What follows is a table of 8 crystals of space group C2 together with their entropy at 298 K, Grüneisen parameter, transverse speed of sound and volume per atom. The values are not measured but calculated, using PBEsol as implemented in VASP 6.6.1.

```
crystal,entropy at 298 K (J/(K·mol of atoms)),Grüneisen parameter at 300 K,transverse speed of sound (km/s),volume per atom (Å³)
TeSe5,42,1.048,1.9,25.4
Ta4As3P,29,1.488,3.0,16.7
LaYNb2O8,20,1.584,3.2,12.8
Ta4AsP3,26,1.442,3.2,15.9
Ta3NbP4,23,1.402,3.5,15.5
TaNb3P4,22,1.384,3.9,15.5
ScInSi2O7,16,0.434,4.0,11.8
YScSi2O7,16,0.354,4.1,12.1
```

The highest transverse speed of sound in the table belongs to YScSi2O7 and the lowest to TeSe5, the two values being 4.1 km/s and 1.9 km/s. A tendency can be seen between the two properties, in that a higher entropy at 298 K usually comes with a lower transverse speed of sound.

The tendency does not hold everywhere. Compared with LaYNb2O8, Ta3NbP4 has the higher entropy at 298 K (23 J/(K·mol of atoms) against 20 J/(K·mol of atoms)) but a transverse speed of sound that is higher, 3.5 km/s against 3.2 km/s. Averaged over the 3 crystals that contain oxygen, the transverse speed of sound comes to 3.8 km/s, compared with 3.1 km/s for the remainder.